Below are the density of states near the Fermi level and mean nearest-neighbour distance of 10 films that contain hafnium. All values were calculated with PBE using the unnamed plane-wave code.

| crystal | crystal structure | film | DOS within 0.2 eV of the Fermi level (states/eV per atom) | mean nearest-neighbour distance (Å) |
|---|---|---|---|---|
| HfNbN2(010) | C2/m | 4.6 Å | 0.728 | 2.07 |
| ZrHf2Ta3N6(10-10) | P-62m | 9.2 Å | 0.492 | 2.14 |
| ZrHfNbN3(11-20) | P3m1 | 9.6 Å | 0.426 | 2.14 |
| HfNi4As2(001) | – | 8 Å, Ni at the surface | 0.836 | 2.39 |
| HfTiSi2Ge2(110) | F222 | 4.4 Å | 0.581 | 2.49 |
| HfSi(100) | Pnma | 13.8 Å | 0.483 | 2.57 |
| HfOs2(10-10) | P6_3/mmc | 9.0 Å | 1.138 | 2.64 |
| HfAl2(10-10) | P6_3/mmc | 4.5 Å | 0.803 | 2.71 |
| Hf4CdPt(100) | – | 12 Å, Hf at the surface | 1.239 | 2.83 |
| ZrHf3CdPt(100) | – | 12 Å, Zr at the surface | 1.251 | 2.88 |

With 2.88 Å, ZrHf3CdPt(100) has the largest mean nearest-neighbour distance listed, while HfNbN2(010) has the smallest at 2.07 Å. Where the density of states near the Fermi level is higher, the mean nearest-neighbour distance tends to be larger too. One exception is HfNbN2(010): its density of states near the Fermi level is higher than that of HfSi(100) (0.728 states/eV per atom against 0.483 states/eV per atom), yet its mean nearest-neighbour distance is smaller (2.07 Å against 2.57 Å). A similar density of states near the Fermi level does not imply a similar mean nearest-neighbour distance: ZrHf2Ta3N6(10-10) and HfSi(100) have 0.492 states/eV per atom and 0.483 states/eV per atom, but 2.14 Å and 2.57 Å.